**Calculated elastic constant C13 and formation energy of crystals that contain tin**

This entry gives the calculated elastic constant C13 and formation energy for 10 crystals that contain tin, obtained with LDA in CP2K.

```
crystal            C13 (GPa)  formation energy (eV/atom)
Sn3SeS5 (P3m1)            21                       −0.46
Sn3P4 (P6_3/m)            30                        0.29
Si6SnC (R3m)              53                        0.28
Al2CdSnO6 (P-3m1)        130                       −2.24
SnSeS (P-3m1)             21                       −0.40
CsSnAs (P6_3mc)           20                       −0.40
SnPb2Te2S (P-3m1)         40                       −0.39
Si4GeSn (I-4m2)           54                        0.08
Ge2Sn (P3m1)              27                        0.06
Si7Sn3 (R3m)              35                        0.14
```

The table reveals no clear link between the formation energy and the elastic constant C13.